Table: formation energy and maximum zone-centre phonon frequency without LO shift of crystals that contain palladium

Calculated values of formation energy and maximum zone-centre phonon frequency without LO shift for 14 crystals that contain palladium are given below. All runs used MACE-MPA-0 in MACE.

```
crystal	structure	formation energy (eV/atom)	max. phonon at Γ, no LO shift (cm⁻¹)
Pd2Pt	I4/mmm	-0.021	189.38
EuAgPdAs2	P4/nmm	-0.683	195.79
Pd4GeSn	P-6m2	-0.444	210.43
Pd5Pt3Ge8	Pm	-0.473	214.88
Ni2PdPt	P4/mmm	-0.033	222.83
NiPd2RuGe4	Pm	-0.346	228.12
NiPdGe	Pmn2_1	-0.350	241.29
ScZnAlPd	F-43m	-0.662	244.24
CoPdGe	P6_3/mmc	-0.118	247.94
Ti3CoPd2Ge3	Amm2	-0.659	263.89
Ni3Pd	Imm2	0.070	266.56
NbPdSi	P-62m	-0.649	336.85
CoPd2RuSi8	P4mm	-0.284	349.85
Al6Co5Pd	C2/m	-0.615	367.25
```

Of the crystals in the table, Ni3Pd had the highest formation energy (0.070 eV/atom) and EuAgPdAs2 the lowest formation energy (−0.683 eV/atom). No clear tendency linked the formation energy to the maximum zone-centre phonon frequency without LO shift among these crystals. For the 4 crystals that contain nickel, the mean formation energy came to −0.165 eV/atom. For the remaining crystals it came to −0.461 eV/atom. ScZnAlPd and CoPdGe had nearly the same maximum zone-centre phonon frequency without LO shift (244.24 cm⁻¹ and 247.94 cm⁻¹) but clearly different values of formation energy (−0.662 eV/atom and −0.118 eV/atom).